### Results: bulk modulus, Young's modulus and mean nearest-neighbour distance for crystals that contain rhenium

This table holds the bulk modulus, Young's modulus and mean nearest-neighbour distance of 18 crystals that contain rhenium, calculated with PET-OMAD-S in UPET.

| crystal | structure | bulk modulus (GPa) | Young's modulus (GPa) | mean nearest-neighbour distance (Å) |
|---|---|---|---|---|
| OsRe | Pmma | 361.4 | 482 | 2.6927 |
| ReB2 | P6_3/mmc | 323.5 | 606 | 1.9547 |
| GaRe3 | Pm-3n | 292.8 | 216 | 2.5029 |
| ReSi | P2_13 | 244.4 | 253 | 2.3931 |
| ReWO6 | P4/mmm | 241.6 | 326 | 1.8754 |
| Re3MoO12 | Im-3m | 239.9 | 328 | 1.8690 |
| Re3MoO12 | P4/mmm | 239.4 | 327 | 1.8676 |
| Re2SiGe | P2_1 | 237.3 | 258 | 2.4270 |
| NbRe2WP4 | Pmm2 | 223.4 | 232 | 2.4388 |
| CrRe2MoO12 | I4/mmm | 223.1 | 314 | 1.8352 |
| TiRe | CsCl type | 221.0 | 196 | 2.6701 |
| Ta2ReMoP4 | Pmm2 | 216.8 | 280 | 2.4548 |
| V2AlRe | Heusler | 209.8 | 135 | 2.6034 |
| ScTa3Re2 | Imm2 | 202.7 | 185 | 2.7675 |
| Ti2FeRe | P4/mmm | 200.9 | 210 | 2.6088 |
| ReW2O9 | Cmmm | 182.1 | 280 | 1.8855 |
| ZrHfV2Re2 | Pmma | 181.4 | 125 | 2.7291 |
| ZrVRe | Imma | 179.9 | 120 | 2.7388 |

Of all entries, OsRe comes out with the highest bulk modulus (361.4 GPa). The lowest bulk modulus is that of ZrVRe, at 179.9 GPa. As a rule in this table, a higher bulk modulus goes together with a higher Young's modulus. I note GaRe3 against CrRe2MoO12 as an exception: the bulk modulus is 292.8 GPa vs. 223.1 GPa, so the bulk modulus of GaRe3 is higher, while its Young's modulus, 216 GPa, is lower than the 314 GPa I get for CrRe2MoO12. Taking only the 3 crystals that contain vanadium, I get a mean bulk modulus of 190.4 GPa, against 243.4 GPa for all other entries.

Calculations of this kind leave open whether all these crystals can be made. Some of them exist only on paper.